Here we compare 18 crystals of two elements. For each one the table gives the Young's modulus, density and elastic constant C11. The values come from PET-OMAD-S calculations in UPET.

```
crystal,structure,Young's modulus (GPa),density (g/cm³),C11 (GPa)
MoAs,I4_1md,184,8.941,272.74
ZrN,WC type,288,7.251,378.07
Nb3C2,P4/mbm,336,8.517,448.42
Al3Pt,P-6m2,72,7.362,119.01
AlSb,NiAs type,47,5.353,94.26
CaSi2,P4_132,38,2.529,71.82
SrSi2,P6/mmm,43,3.603,78.42
PbO,rock salt,102,10.643,161.51
Bi4S3,R-3m,45,8.085,69.41
CaH2,fluorite,80,1.828,92.08
BeH2,P3_121,57,0.834,48.39
ScN,zinc blende,132,3.456,180.64
NbAl5,R-3c,193,3.956,181.31
TiCu,R-3m,82,6.715,163.61
AlPt3,I4/mcm,231,17.513,374.02
ScSe,NiAs type,105,5.167,116.48
SiC,R-3m,366,3.064,451.64
Ti2Fe,I4/mcm,71,5.826,178.41
```

The elastic constant C11 and the Young's modulus tend to rise together. A higher elastic constant C11 usually goes with a higher Young's modulus. An exception is Ti2Fe against ScSe: Ti2Fe has the higher elastic constant C11 of the two (178.41 GPa against 116.48 GPa), yet its Young's modulus of 71 GPa is lower than that of ScSe (105 GPa). SiC has the highest elastic constant C11 in the table, at 451.64 GPa. BeH2 has the lowest, at 48.39 GPa.